The density and volume per atom of crystals of two elements

Calculations with PBEsol in VASP 6.6.1 provide the density and volume per atom of 10 crystals of two elements, which are set out in the table below. Unlike the other columns, the mean atomic mass is not calculated but simply follows from the formula of each crystal.

| crystal | density (g/cm³) | volume per atom (Å³) | mean atomic mass (u) |
|---|---|---|---|
| LuH (rock salt) | 11.16 | 13.1 | 87.99 |
| OsMo (WC type) | 16.29 | 14.6 | 143.09 |
| Be3C (I4/mmm) | 2.35 | 6.9 | 9.76 |
| InAs (wurtzite) | 5.47 | 28.8 | 94.87 |
| AgCl (P6_3/mmc) | 4.96 | 24.0 | 71.66 |
| InSb3 (ReO3 type) | 4.50 | 44.3 | 120.03 |
| Mo2C (Pbcn) | 9.24 | 12.2 | 67.97 |
| CsGa (Fd-3m) | 5.08 | 33.1 | 101.32 |
| Nb2Ru (Fmmm) | 9.87 | 16.1 | 95.63 |
| LiF (Immm) | 2.69 | 8.0 | 12.97 |

On the whole, crystals with a larger volume per atom also tend to have a higher mean atomic mass, although the tendency is not without exceptions. An exception can be seen in InAs compared with OsMo, since InAs has a larger volume per atom (28.8 Å³ as opposed to 14.6 Å³) but a lower mean atomic mass (94.87 u as opposed to 143.09 u). Of all the crystals listed, InSb3 shows the largest volume per atom (44.3 Å³), while the smallest volume per atom belongs to Be3C (6.9 Å³).